Below are 13 crystals of space group I4/mmm with their net spin moments per atom. The values come from LDA calculations run in CP2K 2026.2. The crystal structures were relaxed beforehand with PBEsol. The mean atomic mass is taken from the formula of each crystal. It is not a result of the calculations.

```json
[
  {"crystal": "CaMn2Ge2", "mean atomic mass (u)": 59.04, "net moment per atom (μB)": 0.879},
  {"crystal": "NaFe2Sb2", "mean atomic mass (u)": 75.64, "net moment per atom (μB)": 0.861},
  {"crystal": "LaMn4Al8", "mean atomic mass (u)": 44.19, "net moment per atom (μB)": 0.697},
  {"crystal": "La2MnO4", "mean atomic mass (u)": 56.68, "net moment per atom (μB)": 0.536},
  {"crystal": "CaCo2As2", "mean atomic mass (u)": 61.56, "net moment per atom (μB)": 0.267},
  {"crystal": "CaCo2P2", "mean atomic mass (u)": 43.98, "net moment per atom (μB)": 0.226},
  {"crystal": "LaCo2P2", "mean atomic mass (u)": 63.74, "net moment per atom (μB)": 0.185},
  {"crystal": "CrN", "mean atomic mass (u)": 33.00, "net moment per atom (μB)": 0.000},
  {"crystal": "K2NiF4", "mean atomic mass (u)": 30.41, "net moment per atom (μB)": 0.000},
  {"crystal": "MnN", "mean atomic mass (u)": 34.47, "net moment per atom (μB)": 0.000},
  {"crystal": "Cs2MnF4", "mean atomic mass (u)": 56.68, "net moment per atom (μB)": 0.000},
  {"crystal": "Rb2MnF4", "mean atomic mass (u)": 43.12, "net moment per atom (μB)": 0.000},
  {"crystal": "K2CrF4", "mean atomic mass (u)": 29.45, "net moment per atom (μB)": 0.000}
]
```

In most pairs of crystals, the one with the larger net spin moment per atom also has the higher mean atomic mass. LaMn4Al8 and LaCo2P2 go against this. Although LaMn4Al8 has the larger net spin moment per atom of the two (0.697 μB and 0.185 μB), its mean atomic mass of 44.19 u is lower than the 63.74 u of LaCo2P2. Likewise, CaCo2P2 has a larger net spin moment per atom than Cs2MnF4 (0.226 μB against 0.000 μB), while its mean atomic mass is lower (43.98 u against 56.68 u). The 4 crystals that contain fluorine have a mean net spin moment per atom of 0.000 μB. For the others, the mean is 0.406 μB.